What follows is a table of distance to the site's neighbours, change in volume per atom and maximum atomic spin moment for 18 point defects in crystals that contain cobalt, all of it calculated with PBEsol in the unnamed plane-wave code.

<table>
<tr><th>crystal</th><th>crystal structure</th><th>defect</th><th>mean distance to neighbours (Å)</th><th>change in volume (%)</th><th>max. spin moment of an atom (μB)</th></tr>
<tr><td>Al4CoNiPt2</td><td>Amm2</td><td>25% Cu, +1.5% biaxial strain in the (001) plane</td><td>2.74</td><td>−1.2</td><td>0.3</td></tr>
<tr><td>Co3Mo</td><td>P6_3/mmc</td><td>16.7% W</td><td>2.52</td><td>0.1</td><td>0.3</td></tr>
<tr><td>CoPtO2</td><td>R-3m</td><td>14.3% Ni</td><td>1.93</td><td>0.5</td><td>0.9</td></tr>
<tr><td>CoRu</td><td>P3m1</td><td>25% Fe</td><td>2.55</td><td>−0.3</td><td>1.4</td></tr>
<tr><td>Co2NiPt</td><td>Pmmm</td><td>25% Zn</td><td>2.57</td><td>−1.5</td><td>1.7</td></tr>
<tr><td>La2Co3</td><td>Cmce</td><td>16.7% Fe</td><td>2.35</td><td>0.9</td><td>1.8</td></tr>
<tr><td>CoPt</td><td>P4/mmm</td><td>6.25% Ir</td><td>2.62</td><td>−0.2</td><td>1.9</td></tr>
<tr><td>Co3Ni3Pt2</td><td>Pmmm</td><td>16.7% Pd</td><td>2.61</td><td>2.5</td><td>1.9</td></tr>
<tr><td>Fe8Co5Ni3</td><td>Cmmm</td><td>Ga-doped, cell of 32 atoms</td><td>2.52</td><td>−1.0</td><td>2.4</td></tr>
<tr><td>MnCoP</td><td>Pnma</td><td>25% B</td><td>2.23</td><td>−4.6</td><td>2.5</td></tr>
<tr><td>Fe6Co3Ni2Pd</td><td>Cmmm</td><td>8.33% Ru</td><td>2.51</td><td>0.3</td><td>2.6</td></tr>
<tr><td>Co9Pd5</td><td>P3m1</td><td>3.7% Fe</td><td>2.56</td><td>0.1</td><td>2.7</td></tr>
<tr><td>Co</td><td>fcc</td><td>Mn-doped, cell of 27 atoms</td><td>2.49</td><td>0.7</td><td>2.7</td></tr>
<tr><td>Fe2Co3Ni3</td><td>P-4m2</td><td>Au-doped, cell of 32 atoms</td><td>2.55</td><td>2.2</td><td>2.7</td></tr>
<tr><td>GaFeCo2</td><td>Heusler</td><td>Cd-doped, cell of 32 atoms</td><td>2.53</td><td>1.4</td><td>2.8</td></tr>
<tr><td>MnCo2Sn</td><td>Heusler</td><td>25% Ga</td><td>2.45</td><td>−3.2</td><td>3.3</td></tr>
<tr><td>EuCo9Si2</td><td>I4_1/amd</td><td>Pt-doped, cell of 24 atoms</td><td>2.62</td><td>1.9</td><td>6.4</td></tr>
<tr><td>EuMnCoAs2</td><td>I-4m2</td><td>25% Ge</td><td>2.32</td><td>−0.4</td><td>6.6</td></tr>
</table>

Here the distance to the site's neighbours and the change in volume per atom appear to go their own ways.